Crystals of space group C2/m that contain tellurium, calculated density, band gap and mean nearest-neighbour distance

The table lists density, band gap and mean nearest-neighbour distance for 19 crystals of space group C2/m that contain tellurium, calculated with r2SCAN+D3(BJ) in the unnamed plane-wave code. The atomic mass column is taken from the chemical formula alone.

\begin{tabular}{lrrrr}
\hline
crystal & density (g/cm³) & mean atomic mass (u) & band gap (eV) & mean nearest-neighbour distance (Å) \\
\hline
GaTe & 5.4 & 98.66 & 1.325 & 2.539 \\
Al2Te5 & 5.1 & 98.85 & 1.192 & 2.660 \\
ZrHf2Te2S4 & 5.9 & 92.40 & 0.605 & 2.611 \\
Bi4Sb2Te9 & 7.2 & 148.52 & 0.604 & 3.055 \\
Bi2TeSe2 & 7.5 & 140.70 & 0.594 & 2.926 \\
Ga2Te5 & 5.8 & 111.06 & 0.545 & 2.663 \\
Sb2As2Te3S3 & 5.4 & 87.23 & 0.486 & 2.633 \\
TiGeTe6 & 6.2 & 110.76 & 0.384 & 2.784 \\
Sb2Te3 & 6.3 & 125.26 & 0.364 & 2.846 \\
BiSbTe3 & 7.0 & 142.71 & 0.353 & 2.905 \\
BiAsTe3 & 6.9 & 133.34 & 0.349 & 2.906 \\
Sb2As2Te3Se2S & 5.8 & 96.62 & 0.274 & 2.717 \\
Sb4Te3S3 & 5.5 & 96.60 & 0.000 & 2.755 \\
Hf2Te3S & 7.0 & 128.64 & 0.000 & 2.697 \\
Pt3Te4Se2 & 9.7 & 139.29 & 0.000 & 2.602 \\
TiSn2Te2S4 & 4.8 & 74.30 & 0.000 & 2.579 \\
P2Te3 & 5.7 & 88.95 & 0.000 & 2.754 \\
Zr2TiTe6 & 6.2 & 110.66 & 0.000 & 2.833 \\
TeH4C9N2 & 2.6 & 16.73 & 0.000 & 1.272 \\
\hline
\end{tabular}

Mean nearest-neighbour distance ranges from 1.272 Å for TeH4C9N2 to 3.055 Å for Bi4Sb2Te9. Crystals with a higher mean atomic mass mostly have a larger mean nearest-neighbour distance as well. Compare Pt3Te4Se2 and Sb4Te3S3: the mean atomic mass is higher for Pt3Te4Se2 (139.29 u, against 96.60 u), but the mean nearest-neighbour distance is smaller (2.602 Å, against 2.755 Å).